## Crystals of space group Pmm2 that contain selenium: lattice parameters a

I calculated the lattice parameters a of 9 crystals of space group Pmm2 that contain selenium with PBE+D3(BJ), using VASP, and collected the results in the table below. The mean atomic mass follows from the chemical formula alone, so it is not a computed result.

| crystal | mean atomic mass (u) | a (Å) |
|---|---|---|
| W3SnSe8 | 108 | 3.35 |
| TaW2SnSe8 | 108 | 3.39 |
| NbW2MoSe8 | 99 | 3.32 |
| Nb2WMoSe8 | 91 | 3.35 |
| In2HSe2I | 86 | 3.76 |
| Zr3NbSe8 | 83 | 3.65 |
| ZrHfTi2Se8 | 83 | 3.61 |
| Mo3SnSe4S4 | 71 | 3.24 |
| KInSeO | 62 | 3.61 |

The lattice parameter a ranges from 3.24 Å for Mo3SnSe4S4 up to 3.76 Å for In2HSe2I. I could not find a clear link between the lattice parameter a and the mean atomic mass in these data. Of the crystals in the table, 3 contain molybdenum. Their mean lattice parameter a is 3.30 Å, while the others average 3.56 Å.